**A comparison of substitution energy and gap between filled and empty levels in point defects in crystals that contain titanium**

The table gives calculated values of the substitution energy and gap between filled and empty levels for 15 point defects in crystals that contain titanium. The calculations were done in CP2K with PBE.

```
crystal     crystal structure                            defect  substitution energy (eV)  gap between filled and empty levels (eV)
TiSn3S8                  R-3m        Sb-doped, cell of 48 atoms                       0.5                                       0.0
TiZn                CsCl type        Hf-doped, cell of 32 atoms                       0.1                                       0.0
BaTiO3                    R3m        Hf-doped, cell of 35 atoms                      -1.5                                       2.5
Ba2TiSnO6               Fm-3m        Nb-doped, cell of 40 atoms                       1.5                                       0.0
SrTiO3       cubic perovskite        Ag-doped, cell of 40 atoms                       7.5                                       0.0
ZrHf2TiO8                 I-4        Si-doped, cell of 48 atoms                       1.3                                       3.3
Ba2SrTi3O9                 Cm        Fe-doped, cell of 30 atoms                       6.0                                       1.2
TiGeO4                   Cmmm         V-doped, cell of 24 atoms                       2.1                                       0.3
TiS2                        –  P-doped, sheet, cell of 36 atoms                       2.1                                       0.0
ZrHfTi2O8                Pmm2         P-doped, cell of 24 atoms                       7.7                                       0.8
La2TiPbO6                 R-3        Sb-doped, cell of 40 atoms                       7.1                                       0.0
TiGe2SnO6                 R3m        Hf-doped, cell of 40 atoms                      -1.8                                       1.5
HfTiO4                  F-43m        Ag-doped, cell of 24 atoms                      14.0                                       0.2
Ti4SN4O                    Cm        Si-doped, cell of 30 atoms                       2.0                                       0.0
TiO2                     Pbcn         N-doped, cell of 24 atoms                       4.7                                       1.0
```

The highest substitution energy is found for Ag-doped HfTiO4 and the lowest for Hf-doped TiGe2SnO6, with values of 14.0 eV and -1.8 eV. Knowing the substitution energy of a crystal here does not say much about its gap between filled and empty levels. A mean substitution energy of 7.7 eV is found for the 3 crystals that contain hafnium, while the other crystals have a mean of 2.5 eV.